Films that contain aluminium: mean nearest-neighbour distance and surface energy

We report the mean nearest-neighbour distance and surface energy of 15 films that contain aluminium, calculated at the MACE-MPA-0 level with MACE.

```json
[
  {"crystal": "KTi2AlO6(110)", "crystal structure": "Amm2", "film": "4.3 Å", "mean nearest-neighbour distance (Å)": 1.85, "surface energy (J/m²)": 0.5},
  {"crystal": "Ga3AlN4(010)", "crystal structure": "Cm", "film": "7.9 Å", "mean nearest-neighbour distance (Å)": 1.89, "surface energy (J/m²)": 1.7},
  {"crystal": "ScAlO3(001)", "crystal structure": "Pnma", "film": "7.5 Å", "mean nearest-neighbour distance (Å)": 1.92, "surface energy (J/m²)": 1.6},
  {"crystal": "Al2AsP(11-20)", "crystal structure": "P3m1", "film": "11.8 Å", "mean nearest-neighbour distance (Å)": 2.37, "surface energy (J/m²)": 0.6},
  {"crystal": "GaAlAs2(010)", "crystal structure": "Cm", "film": "8.0 Å", "mean nearest-neighbour distance (Å)": 2.45, "surface energy (J/m²)": 0.5},
  {"crystal": "Li2AlAuAs2(11-20)", "crystal structure": "R3m", "film": "4.3 Å", "mean nearest-neighbour distance (Å)": 2.51, "surface energy (J/m²)": 0.3},
  {"crystal": "Al2NiPt(110)", "crystal structure": "Pmmm", "film": "6.4 Å", "mean nearest-neighbour distance (Å)": 2.52, "surface energy (J/m²)": 1.2},
  {"crystal": "TaMn2Al(110)", "crystal structure": "Heusler", "film": "6.3 Å", "mean nearest-neighbour distance (Å)": 2.57, "surface energy (J/m²)": 2.3},
  {"crystal": "TiTaAl3Co(010)", "crystal structure": "Amm2", "film": "5.6 Å", "mean nearest-neighbour distance (Å)": 2.57, "surface energy (J/m²)": 1.8},
  {"crystal": "SrAl2Si2(11-20)", "crystal structure": "P-3m1", "film": "4.2 Å", "mean nearest-neighbour distance (Å)": 2.61, "surface energy (J/m²)": 0.9},
  {"crystal": "Al4Ag3(11-20)", "crystal structure": "R3m", "film": "4.4 Å", "mean nearest-neighbour distance (Å)": 2.63, "surface energy (J/m²)": 0.8},
  {"crystal": "TiAl6W(010)", "crystal structure": "C2/m", "film": "5.7 Å", "mean nearest-neighbour distance (Å)": 2.65, "surface energy (J/m²)": 1.8},
  {"crystal": "AlAg(11-20)", "crystal structure": "WC type", "film": "4.4 Å", "mean nearest-neighbour distance (Å)": 2.68, "surface energy (J/m²)": 0.8},
  {"crystal": "TiAl3(100)", "crystal structure": "I4/mmm", "film": "5.8 Å", "mean nearest-neighbour distance (Å)": 2.70, "surface energy (J/m²)": 1.7},
  {"crystal": "AlGaBiSb(11-20)", "crystal structure": "R3m", "film": "9.0 Å", "mean nearest-neighbour distance (Å)": 2.70, "surface energy (J/m²)": 0.4}
]
```

Across these crystals, surface energy does not follow mean nearest-neighbour distance in any evident way. Li2AlAuAs2(11-20) and Al2NiPt(110) have nearly equal mean nearest-neighbour distances (2.51 Å and 2.52 Å) but clearly different surface energies (0.3 J/m² and 1.2 J/m²).